Worked example: distance to the site's neighbours and change in volume per atom of point defects in crystals that contain gallium

We start from 16 point defects in crystals that contain gallium. For each of them the table gives the distance to the site's neighbours and change in volume per atom, calculated at the MACE-MPA-0 level with MACE 0.3.16.

```
crystal     crystal structure                                                                defect  mean distance to neighbours (Å)  change in volume (%)
Ga2InSb3                 P3m1                                                              16.7% Si                             2.57                -4.460
Ga5InAs6                   Pm                                             C-doped, cell of 48 atoms                             2.08                -2.206
Nb3Ga2                 P4/mbm                                                                25% Si                             2.64                -1.829
Al2GaInN4                P3m1                                            Mg-doped, cell of 32 atoms                             2.05                -1.260
Al3GaAsP3                  Cm     Si-doped, −1% biaxial strain in the (001) plane, cell of 32 atoms                             2.31                -0.660
GaCo3                P6_3/mmc                                            Li-doped, cell of 24 atoms                             2.52                -0.350
YGa3               Cu3Au type                                            Ca-doped, cell of 32 atoms                             3.02                -0.060
GaAlSb2                   R3m  Zn-doped, +2.4% biaxial strain in the (0001) plane, cell of 28 atoms                             2.68                -0.031
AlGa2InSb4                 Pm                                            Sn-doped, cell of 32 atoms                             2.84                 0.048
Ga2AsP                     Cm                                                                 25% S                             2.49                 0.287
GaB4P5                     Cm                                            Si-doped, cell of 30 atoms                             2.05                 0.546
Ga2InAs2P                P3m1                                                                25% Se                             2.71                 0.932
Rb2KGaF6                Fm-3m                                            Tl-doped, cell of 40 atoms                             2.60                 2.115
GaIn3N4                  P3m1                                            Pb-doped, cell of 32 atoms                             2.30                 3.014
ScAlGaN3                 P3m1                                                               5.56% S                             2.45                 3.635
GaInO3               P6_3/mmc                                             P-doped, cell of 30 atoms                             2.22                 3.988
```

Split the table into the 3 crystals that contain antimony and the rest. The mean distance to the site's neighbours is 2.70 Å in the first group and 2.42 Å in the second. For these crystals, the change in volume per atom and the distance to the site's neighbours appear to vary independently of each other.